The table lists the densities of states near the Fermi level of 11 crystals that contain carbon, calculated with WC in SIESTA. Each structure was first relaxed with PBEsol. The column of mean atomic mass is taken from the formula alone.

| crystal | structure | mean atomic mass (u) | DOS within 0.2 eV of the Fermi level (states/eV per atom) |
|---|---|---|---|
| Y2GaRe4GeC2 | Amm2 | 108.90 | 0.419 |
| GeSnPb2C2 | Imm2 | 104.96 | 0.105 |
| Y2Re4SiGeC2 | Amm2 | 104.74 | 0.470 |
| HfC | rock salt | 95.25 | 0.142 |
| SnGeSiC | R3m | 57.86 | 0.039 |
| Si2GeSnC2 | Imm2 | 45.26 | 0.251 |
| Co2C | Pnnm | 43.29 | 0.943 |
| Ti2MoCN2 | P3m1 | 38.62 | 0.461 |
| Ti2NbC2N | I4mm | 37.78 | 0.347 |
| Ti2CrC2N | I4mm | 30.96 | 0.485 |
| Si5C | Imm2 | 25.41 | 0.076 |

- At the extremes of density of states near the Fermi level stand Co2C with 0.943 states/eV per atom and SnGeSiC with 0.039 states/eV per atom.
- In this table, density of states near the Fermi level and mean atomic mass show no clear relation.
- With density of states near the Fermi level 0.470 states/eV per atom for Y2Re4SiGeC2 and 0.461 states/eV per atom for Ti2MoCN2, the two are close, yet their mean atomic masses differ clearly: 104.74 u against 38.62 u.
- The 3 crystals that contain tin have a mean density of states near the Fermi level of 0.132 states/eV per atom, the others one of 0.418 states/eV per atom.

Some of these crystals exist only on paper, and calculations like these do not show which of them can be made.